The table lists the work function, surface energy, density of states near the Fermi level and mean nearest-neighbour distance of 14 films with (100) faces that contain silicon. All values were calculated with PBEsol in VASP 6.6.1.

```
crystal          crystal structure    film  work function (eV)  surface energy (J/m²)  DOS within 0.2 eV of the Fermi level (states/eV per atom)  mean nearest-neighbour distance (Å)
Ti2Ni2SiGe(100)             Pmn2_1   7.3 Å                 4.5                  2.642                                                        1.0                                 2.36
VCoSi(100)                    Pnma   8.9 Å                 4.9                  3.462                                                        0.8                                 2.31
NiRuSiGe(100)                 P2_1   4.6 Å                 4.5                  2.175                                                        0.7                                 2.34
ThPd2Si2(100)               I4/mmm  10.4 Å                 4.2                  1.863                                                        0.7                                 2.54
ZrCuSi2(100)                P4/nmm   3.7 Å                 4.7                  1.920                                                        0.7                                 2.36
TiMoSi2(100)                  Imm2   6.2 Å                 3.8                  2.226                                                        0.6                                 2.50
TiSi2(100)                    Fddd   4.8 Å                 4.0                  2.230                                                        0.6                                 2.45
CoNiSi2(100)                Pmn2_1   4.7 Å                 4.9                  2.279                                                        0.6                                 2.22
Si7C(100)                     C2/m   3.7 Å                 4.8                  0.615                                                        0.5                                 2.17
Ti2WSi6(100)                  C2/m   8.1 Å                 4.2                  1.904                                                        0.5                                 2.49
WMoSi4(100)                   C2/m  11.7 Å                 4.5                  2.728                                                        0.4                                 2.55
NiPdSi2(100)                  P2_1   4.5 Å                 4.9                  1.001                                                        0.4                                 2.37
PdPtSi(100)                   C2/m   9.8 Å                 4.8                  1.377                                                        0.3                                 2.40
Si4SnC(100)                   Imm2   7.1 Å                 5.0                  1.008                                                        0.3                                 2.15
```

The mean nearest-neighbour distance is largest for WMoSi4(100) and smallest for Si4SnC(100). The two values are 2.55 Å and 2.15 Å. In most cases, where the work function is larger, the mean nearest-neighbour distance is smaller. Not all pairs follow the trend. WMoSi4(100) has a larger work function than TiSi2(100) (4.5 eV vs. 4.0 eV). Its mean nearest-neighbour distance is larger, though: 2.55 Å vs. 2.45 Å.